## Computed minimum direct gap, volume per atom and density for a set of crystals of space group Amm2

We calculated the minimum direct gap, volume per atom and density of 14 crystals of space group Amm2 with r2SCAN+D3(BJ)-ATM, using the unnamed code, and collect the results in the table below. The mean atomic mass is included for reference and is fixed by the formula, independent of the calculations.

\begin{tabular}{lrrrr}
\hline
crystal & mean atomic mass (u) & minimum direct gap (eV) & volume per atom (Å³) & density (g/cm³) \\
\hline
Ga4SbAs2P & 72.7 & 0.2 & 23.3 & 5.174 \\
GaIn3As3P & 83.7 & 0.4 & 26.0 & 5.344 \\
AlGa2InSb4 & 96.0 & 0.5 & 30.2 & 5.288 \\
AlGa2InAs4 & 72.6 & 0.9 & 23.9 & 5.046 \\
Al4SbAs2P & 51.3 & 1.1 & 23.6 & 3.615 \\
Ga3InAsP3 & 61.5 & 1.4 & 22.0 & 4.649 \\
GaAl3As4 & 56.3 & 1.6 & 22.6 & 4.135 \\
AlGa2InP4 & 50.6 & 1.7 & 21.4 & 3.925 \\
Ba3ZrTi2O9 & 49.5 & 2.7 & 13.4 & 6.149 \\
SrCaTi2O6 & 31.9 & 2.8 & 11.7 & 4.542 \\
Ba2TiSnO6 & 53.7 & 3.3 & 13.5 & 6.600 \\
RbTaO3 & 62.9 & 3.4 & 13.2 & 7.927 \\
Ba2HfTiO6 & 59.7 & 3.5 & 13.8 & 7.180 \\
NaLaZr2O6 & 44.0 & 4.2 & 14.0 & 5.235 \\
\hline
\end{tabular}

With a volume per atom of 30.2 Å³, AlGa2InSb4 stands at the upper end of the range, while SrCaTi2O6, at 11.7 Å³, marks the lower end. For the majority of entries, a crystal whose minimum direct gap is larger than that of another has a smaller volume per atom. For NaLaZr2O6 and SrCaTi2O6 the trend is reversed: NaLaZr2O6 has the larger minimum direct gap of the two (4.2 eV against 2.8 eV), while its volume per atom is larger (14.0 Å³ against 11.7 Å³).